Crystals of two elements: mean nearest-neighbour distance and density of states near the Fermi level

The table lists 10 crystals of two elements. For each crystal it gives the mean nearest-neighbour distance and density of states near the Fermi level. All values were calculated with AM05 in VASP 6.6.1.

| crystal | mean nearest-neighbour distance (Å) | DOS within 0.2 eV of the Fermi level (states/eV per atom) |
|---|---|---|
| Mg3Au (P-6m2) | 2.8707 | 0.3 |
| InIr (CsCl type) | 2.7775 | 0.6 |
| TaMo2 (CdI2 type) | 2.7273 | 0.5 |
| InGe (zinc blende) | 2.6593 | 0.7 |
| V2In (I4/mmm) | 2.6048 | 0.7 |
| CoPd (CsCl type) | 2.5517 | 1.7 |
| ZnCu (CsCl type) | 2.5228 | 0.2 |
| Zr3C (R-3c) | 2.2841 | 0.9 |
| CoGe2 (rutile) | 2.2695 | 0.5 |
| Mo3B2 (P4/mbm) | 2.1856 | 0.5 |

In this table, the density of states near the Fermi level and the mean nearest-neighbour distance show no clear relation.